Effective electron mass and minimum direct gap for a set of crystals that contain aluminium

This table contains 10 crystals that contain aluminium. Their effective electron mass and minimum direct gap were computed with revPBE+D3(BJ) in CP2K. Before the present calculations, all structures had been relaxed using PBE. The mean atomic mass is not a result of the calculations but follows from the chemical formula.

| crystal | structure | electron mass (mₑ) | minimum direct gap (eV) | mean atomic mass (u) |
|---|---|---|---|---|
| Al2GaF9 | P-3m1 | 0.94 | 6.13 | 24.56 |
| Al5As2P3 | R3m | 0.33 | 2.25 | 37.77 |
| Al2GaN3 | P6_3mc | 0.26 | 3.05 | 27.62 |
| AlGa2InO6 | Cm | 0.25 | 2.20 | 37.72 |
| AlCuS2 | I-42d | 0.21 | 1.58 | 38.66 |
| AlGa2BAs4 | Pm | 0.20 | 0.61 | 59.62 |
| AlGa5N6 | Cm | 0.19 | 2.11 | 38.30 |
| Al2GaIn2P5 | R3m | 0.12 | 1.02 | 50.82 |
| AlGaIn3P5 | Cm | 0.09 | 1.04 | 59.60 |
| AlGaIn3N5 | Cm | 0.07 | 0.40 | 51.12 |

Among the crystals listed, Al2GaF9 has the largest effective electron mass, at 0.94 mₑ, and AlGaIn3N5 the smallest, at 0.07 mₑ. Crystals with a larger effective electron mass tend to have a larger minimum direct gap as well.

An exception is formed by AlGa2BAs4 and AlGaIn3P5: AlGa2BAs4 has the larger effective electron mass (0.20 mₑ against 0.09 mₑ), yet its minimum direct gap is smaller (0.61 eV against 1.04 eV). A mean effective electron mass of 0.13 mₑ is found for the 4 crystals that contain indium. The others average 0.35 mₑ.